Take 6 crystals that contain aluminium. Their Poisson's ratio and band gap, as listed below, were obtained from LDA calculations in CP2K.

| crystal | structure | Poisson's ratio | band gap (eV) |
|---|---|---|---|
| Al3Cu | P4/mmm | 0.27 | 0.00 |
| Al3Bi2As | P3m1 | 0.27 | 0.00 |
| Al3Co | P4/mmm | 0.39 | 0.00 |
| AlGa2Sb3 | P3m1 | 0.25 | 0.36 |
| AlB3As2P2 | Fmm2 | 0.19 | 0.60 |
| Al4Sb3As | P-43m | 0.26 | 0.80 |

Put the Poisson's ratio next to the band gap. Where the Poisson's ratio is higher, the band gap is mostly smaller. Al4Sb3As and AlGa2Sb3 break the pattern. The Poisson's ratio of Al4Sb3As is higher: 0.26 against 0.25. But its band gap is larger: 0.80 eV against 0.36 eV.

Take the 3 crystals that contain arsenic as one group. Their Poisson's ratio averages 0.24. Everything else averages 0.30. Al3Co has the highest Poisson's ratio here, 0.39. AlB3As2P2 has the lowest, 0.19. Measured band gaps are usually larger than those calculated with LDA.